**Table of bulk modulus, Poisson's ratio and shear modulus for crystals of space group Cmmm**

Below are the bulk modulus, Poisson's ratio and shear modulus for 8 crystals of space group Cmmm. I computed every value with PET-OMat-S in UPET 0.3.1.

```
crystal      bulk modulus (GPa)  Poisson's ratio  shear modulus (GPa)
Ir3RuO8                     267             0.33                  101
ZrHfNb2N4                   264             0.32                  110
NbCrO4                      196             0.32                   82
TiSnO4                      187             0.29                   93
FeCoNi2                     178             0.29                   86
MnFe2Co3                    169             0.28                   88
MnNi2Pt3Ru2                 162             0.25                   95
NbAl                        147             0.30                   69
```

I get the lowest Poisson's ratio for MnNi2Pt3Ru2 (0.25) and the highest Poisson's ratio for Ir3RuO8 (0.33). Where the bulk modulus is higher, the Poisson's ratio is usually higher too. The rule is not strict. Compare MnFe2Co3 and NbAl. The bulk modulus of MnFe2Co3 is higher (169 GPa against 147 GPa), and still its Poisson's ratio is lower (0.28 against 0.30).